Here we turn to 7 crystals of space group P6/mmm. Their Fermi velocity, density, Drude plasma energy and lattice parameter a, as listed in the table, come from calculations with LDA performed in VASP.

| crystal | mean Fermi velocity (×10⁵ m/s) | density (g/cm³) | Drude plasma energy (eV) | a (Å) |
|---|---|---|---|---|
| MgB2 | 8.5 | 2.8 | 7.189 | 3.04 |
| Ti | 2.4 | 5.0 | 3.639 | 4.45 |
| VB2 | 5.1 | 5.3 | 6.217 | 2.96 |
| LaCu2 | 5.5 | 7.7 | 5.372 | 4.23 |
| TaP2 | 7.1 | 9.5 | 9.379 | 4.13 |
| TaB2 | 9.1 | 12.6 | 9.324 | 3.07 |
| TaC2 | 8.0 | 13.0 | 10.304 | 3.16 |

The table shows a general tendency for the density to rise with the Drude plasma energy, even if individual crystals depart from it. The tendency is not without exceptions. Thus MgB2 has a higher Drude plasma energy than LaCu2 (7.189 eV against 5.372 eV), yet its density is lower: 2.8 g/cm³ compared with 7.7 g/cm³.

Of the crystals listed, 3 contain tantalum. Their mean Drude plasma energy is 9.669 eV, against 5.604 eV for the remainder. Within this set, TaC2 shows the highest Drude plasma energy and Ti the lowest.